# Computed effective electron mass and minimum direct gap for a set of crystals of two elements

The table lists the effective electron mass and minimum direct gap of 11 crystals of two elements, calculated with PBEsol+D3 in GPAW.

```
crystal    structure  electron mass (mₑ)  minimum direct gap (eV)
MgF2          rutile                0.52                    6.957
SnS2       CdI2 type                0.35                    1.679
MgO        rock salt                0.35                    4.816
MgS        rock salt                0.34                    3.812
AlP      zinc blende                0.31                    3.243
SiC      zinc blende                0.29                    4.451
AgCl       rock salt                0.25                    3.165
MgSe        wurtzite                0.19                    2.626
ZnS         wurtzite                0.18                    2.280
ZnS           P6_3mc                0.17                    2.232
CdS           P6_3mc                0.12                    1.096
```

On the whole, the effective electron mass and the minimum direct gap rose together: crystals whose effective electron mass was larger mostly also had a larger minimum direct gap. Compared with AgCl, SnS2 had a larger effective electron mass (0.35 mₑ against 0.25 mₑ) but a smaller minimum direct gap (1.679 eV against 3.165 eV), contrary to the trend.